### Minimum direct gaps of crystals that contain cadmium

The minimum direct gaps in this table come from DD-RSH-CAM calculations in VASP and cover 10 crystals that contain cadmium. I used structures that had already been relaxed with HSE06. The mean atomic mass column comes from the chemical formula alone.

```
crystal,structure,mean atomic mass (u),minimum direct gap (eV)
Mg2Cd3Te5,I-4m2,102.38,2.6
MgCdTe2,P-4m2,97.98,2.6
CdSe,zinc blende,95.69,1.6
Mg2Cd3Se5,I-4m2,78.07,3.0
MgCdSe2,P-4m2,73.66,3.0
HfCd4SiO8,P2/m,56.01,3.6
Mg2Cd3S5,I-4m2,54.61,3.9
Cd4SiSnO8,P2/m,51.74,3.1
MgCdS2,P-4m2,50.21,3.9
Cd4SiGeO8,P2/m,48.45,3.3
```

Where the minimum direct gap is larger, the mean atomic mass is usually lower. One exception is Mg2Cd3S5: its minimum direct gap is larger than that of Cd4SiGeO8 (3.9 eV against 3.3 eV), yet its mean atomic mass is higher (54.61 u against 48.45 u). A further case is HfCd4SiO8 compared with Cd4SiSnO8. Its minimum direct gap is larger (3.6 eV versus 3.1 eV), and still the mean atomic mass comes out higher for HfCd4SiO8, at 56.01 u against 51.74 u for Cd4SiSnO8. Down the group, the minimum direct gap falls each time: Mg2Cd3S5 3.9 eV, Mg2Cd3Se5 3.0 eV, Mg2Cd3Te5 2.6 eV. Of the entries, 3 contain selenium. Their mean minimum direct gap is 2.5 eV, while the other crystals come to 3.3 eV.